For 10 point defects in crystals that contain nitrogen, the table gives the distance to the site's neighbours, change in volume per atom and density of states near the Fermi level as PBE calculations in VASP yield them.

```
crystal   crystal structure                      defect  mean distance to neighbours (Å)  change in volume (%)  DOS within 0.4 eV of the Fermi level (states/eV per atom)
ZrHfN2                 Pmma                    12.5% Pb                             2.52                   2.9                                                       0.27
NbN               NiAs type                     5.56% P                             2.35                   2.8                                                       0.25
TaWMoN3                P3m1   O-doped, cell of 24 atoms                             2.34                   1.9                                                       0.31
YSc5N6                P-3m1                     16.7% O                             2.32                  -0.3                                                       0.15
Zr2HfN3                Pmmn  Ti-doped, cell of 24 atoms                             2.25                  -1.2                                                       0.34
WMoN2                  P3m1                     6.25% B                             2.19                   0.6                                                       0.37
Hf3Ti2N5               Immm                       20% C                             2.19                   1.3                                                       0.35
V2W5N7                 Amm2                     14.3% C                             2.18                   0.2                                                       0.45
Ti3Cr2N5               R-3m                       20% C                             2.13                   1.3                                                       0.43
CaN2                 I4/mmm                       10% C                             1.21                   1.9                                                       0.44
```

ZrHfN2 with 12.5% Pb has the largest distance to the site's neighbours in the table, 2.52 Å, and CaN2 with 10% C the smallest, 1.21 Å. Crystals with a larger distance to the site's neighbours tend to have a lower density of states near the Fermi level. ZrHfN2 with 12.5% Pb and YSc5N6 with 16.7% O run against this trend: ZrHfN2 with 12.5% Pb has the larger distance to the site's neighbours (2.52 Å against 2.32 Å), yet its density of states near the Fermi level is higher, 0.27 states/eV per atom against 0.15 states/eV per atom.